## Crystals of three elements: effective electron mass and estimated Vickers hardness

This brief covers 16 crystals of three elements. The effective electron mass and estimated Vickers hardness in the table come from my LDA calculations in CP2K. The column for mean atomic mass is derived from each formula, not computed.

```
crystal,structure,electron mass (mₑ),estimated Vickers hardness (GPa),mean atomic mass (u)
Ga4AsP3,I-42m,0.354,8.1,56
Al3As2P,P3m1,0.339,6.8,44
SiSnC2,P3m1,0.335,20.4,43
Al2GaP3,P3m1,0.332,7.8,36
Al2AsP,R3m,0.323,6.9,40
Al3AsP2,P3m1,0.319,7.1,36
GaAlP2,R3m,0.316,7.9,40
GaB2P3,Imm2,0.316,16.6,31
GaAlN2,P3m1,0.264,17.9,31
Al4SbAs3,P-43m,0.172,6.0,57
Al2SbAs,P-4m2,0.162,5.6,63
InAlN2,P3m1,0.161,12.0,42
Al3GaSb4,P-43m,0.110,5.0,80
Al2InAs3,Imm2,0.077,5.6,66
GaAlAs2,P-4m2,0.074,6.7,62
AlGa2Sb3,P3m1,0.027,5.1,89
```

The highest estimated Vickers hardness in the table belongs to SiSnC2, at 20.4 GPa, and the lowest to Al3GaSb4, at 5.0 GPa. Crystals with a higher estimated Vickers hardness mostly have a lower mean atomic mass, though not in every case. SiSnC2 and Al2GaP3 do not fit the tendency. With 20.4 GPa against 7.8 GPa, SiSnC2 has the higher estimated Vickers hardness, while its mean atomic mass of 43 u is higher than the 36 u of Al2GaP3. The 13 crystals that contain aluminium have a mean estimated Vickers hardness of 7.7 GPa. The others average 15.0 GPa.